## Table of lattice parameter a and formation energy for crystals with the rock-salt structure

The following table contains the lattice parameter a and formation energy of 11 crystals with the rock-salt structure. These values were obtained by calculation with PET-OMat-S, run in UPET 0.3.1. The mean atomic mass given in the table was not a result of the calculations but followed from the chemical formula.

\begin{tabular}{lrrr}
\hline
crystal & mean atomic mass (u) & a (Å) & formation energy (eV/atom) \\
\hline
BP & 21 & 4.2659 & 0.61 \\
MoC & 54 & 4.3674 & 0.11 \\
NiAs & 67 & 4.9160 & -0.03 \\
FeAs & 65 & 4.9455 & 0.24 \\
NiSb & 90 & 5.2572 & 0.01 \\
VCl & 43 & 5.2768 & 0.04 \\
ZrGe & 82 & 5.4835 & -0.75 \\
LuSe & 127 & 5.6366 & -1.58 \\
CaS & 36 & 5.7165 & -2.16 \\
ErAs & 121 & 5.7721 & -1.51 \\
ScBi & 127 & 6.0401 & -0.65 \\
\hline
\end{tabular}

Crystals with a larger lattice parameter a tended to have a lower formation energy. Compared with LuSe, ScBi had a larger lattice parameter a, 6.0401 Å against 5.6366 Å, and yet a higher formation energy, -0.65 eV/atom against -1.58 eV/atom, contrary to the tendency. No crystal in the table exceeded BP in formation energy (0.61 eV/atom), and none fell below CaS (-2.16 eV/atom).